### Calculated density of states near the Fermi level, change in volume per atom and distance to the site's neighbours of point defects in crystals that contain niobium

Listed below are the density of states near the Fermi level, change in volume per atom and distance to the site's neighbours of 13 point defects in crystals that contain niobium, as calculated with PBEsol using VASP 6.6.1.

```
crystal     crystal structure                      defect  DOS within 0.4 eV of the Fermi level (states/eV per atom)  change in volume (%)  mean distance to neighbours (Å)
TiNbC2                   R-3m  Zr-doped, cell of 28 atoms                                                        0.3                   2.0                             2.25
Nb3Al5                   Pmmm  In-doped, cell of 32 atoms                                                        0.5                   1.1                             2.92
Nb3Ga                   Pm-3n                    12.5% Cd                                                        1.2                   0.9                             2.94
Ti3NbN4                  Cmmm                     12.5% C                                                        0.4                   0.7                             2.11
TaNbC2                 P4/mmm   B-doped, cell of 32 atoms                                                        0.3                   0.5                             2.24
TaNb2N3                  Cmcm   C-doped, cell of 24 atoms                                                        0.3                   0.3                             2.19
TaNbN                    P3m1   C-doped, cell of 27 atoms                                                        0.4                   0.3                             2.16
Nb3Ge                   Pm-3n                    12.5% Ga                                                        1.1                   0.2                             2.87
TiNbN2               I4_1/amd                      25% Ta                                                        0.5                   0.0                             2.15
NbW2Mo                   Pmmm                      25% Ta                                                        0.4                   0.0                             2.75
TaNb5As3P3                 Cm                    16.7% Si                                                        0.3                  −0.3                             2.59
NbAl12                   Im-3  Zn-doped, cell of 26 atoms                                                        0.5                  −0.4                             2.84
NbAl                     Cmmm                    16.7% Zn                                                        0.5                  −0.8                             2.85
```

- For the crystals in the table, the change in volume per atom gives no clear indication of the density of states near the Fermi level.
- Among the crystals in the table, 3 contain titanium. Their mean change in volume per atom is 0.9 %, while that of the others is 0.2 %.
- The change in volume per atom ranges from −0.8 % for NbAl with 16.7% Zn to 2.0 % for Zr-doped TiNbC2.